Calculations with r2SCAN+rVV10 in VASP 6.6.1 were performed for 15 point defects in crystals that contain tellurium, and the resulting maximum gap near the Fermi level and distance to the site's neighbours are collected in the table below.

\begin{tabular}{lrrrr}
\hline
crystal & crystal structure & defect & max. gap near the Fermi level (eV) & mean distance to neighbours (Å) \\
\hline
Mo4Te5Se3 & Pm & Br-doped, cell of 24 atoms & 0.6 & 2.6475 \\
GeSb2Te4 & R3m & Lu-doped, cell of 28 atoms & 0.3 & 3.0202 \\
PbSb2Te4 & R-3m & Cl-doped, cell of 28 atoms & 0.5 & 2.9478 \\
Ga2TeSe & P6\_3mc & Bi-doped, +0.8\% biaxial strain in the (0001) plane, cell of 32 atoms & 0.4 & 2.7072 \\
W2TeSe3 & P3m1 & 16.7\% Sb & 0.9 & 2.7792 \\
WTe2 & P6\_3/mmc & Sb-doped, cell of 24 atoms & 0.6 & 2.7348 \\
SnSb2Te2Se2 & R3m & As-doped, cell of 28 atoms & 0.4 & 2.7634 \\
GeSb2Te2Se2 & R3m & P-doped, cell of 28 atoms & 0.5 & 2.8816 \\
ScBi2SbTe6 & – & Ga-doped, sheet, cell of 20 atoms & 1.1 & 3.1064 \\
WTeSe & P-6m2 & Nb-doped, cell of 24 atoms & 0.3 & 2.7664 \\
Ge4TeSeS2 & Pm & 12.5\% Ga & 0.2 & 2.5820 \\
Ge2Bi2Te5 & P-3m1 & P-doped, cell of 36 atoms & 0.8 & 2.8475 \\
Ge2Sn2Te3Se & Pm & Bi-doped, cell of 32 atoms & 0.3 & 3.2919 \\
MoTe2 & P6\_3/mmc & 25\% Sb & 0.3 & 2.7799 \\
Cd3HgTe4 & R3m & Sb-doped, cell of 32 atoms & 0.4 & 2.7382 \\
\hline
\end{tabular}

The distance to the site's neighbours ranges from 2.5820 Å for Ge4TeSeS2 with 12.5% Ga to 3.2919 Å for Bi-doped Ge2Sn2Te3Se. Within this table, the maximum gap near the Fermi level gives no clear indication of the distance to the site's neighbours.